Computed density, volume per atom and formation energy of crystals that contain titanium

I calculated the density, volume per atom and formation energy of 12 crystals that contain titanium with PBEsol, using VASP 6.6.1, and collected the results in the following table. Unlike the other columns, the mean atomic mass did not come from the calculations, since it follows from the formula alone.

| crystal | density (g/cm³) | volume per atom (Å³) | formation energy (eV/atom) | mean atomic mass (u) |
|---|---|---|---|---|
| TiAlW (P-6m2) | 9.22 | 15.538 | -0.0501 | 86.2 |
| Ti3TaNb2C6 (P-6m2) | 7.07 | 11.403 | -0.1015 | 48.5 |
| TiTaNbCo9 (P4mm) | 10.41 | 11.326 | -0.2620 | 71.0 |
| NaTi2AsC (P4mm) | 3.59 | 19.035 | -0.3360 | 41.1 |
| TiPbS4 (Cmmm) | 4.72 | 22.453 | -0.5199 | 63.9 |
| Ti3NbH8 (Pm-3m) | 4.73 | 7.162 | -0.5310 | 20.4 |
| Ti5TaC6 (C2/m) | 6.75 | 10.097 | -0.9190 | 41.0 |
| TiNbV2N4 (P3m1) | 5.76 | 10.772 | -1.3308 | 37.3 |
| Ti3CN2 (Cmmm) | 5.36 | 9.488 | -1.6379 | 30.6 |
| CdTiO3 (cubic perovskite) | 6.11 | 11.328 | -2.1656 | 41.7 |
| TiNbPb2O6 (P4mm) | 8.56 | 12.636 | -2.2639 | 65.1 |
| Sr3TiO5 (I4/mcm) | 4.84 | 14.881 | -3.0370 | 43.4 |

The volume per atom ranged from 7.162 Å³ for Ti3NbH8 to 22.453 Å³ for TiPbS4. Crystals with a larger volume per atom tended to have a higher mean atomic mass as well. This did not hold for NaTi2AsC and TiTaNbCo9. The volume per atom of NaTi2AsC was larger, 19.035 Å³ against 11.326 Å³, yet its mean atomic mass was lower, 41.1 u against 71.0 u.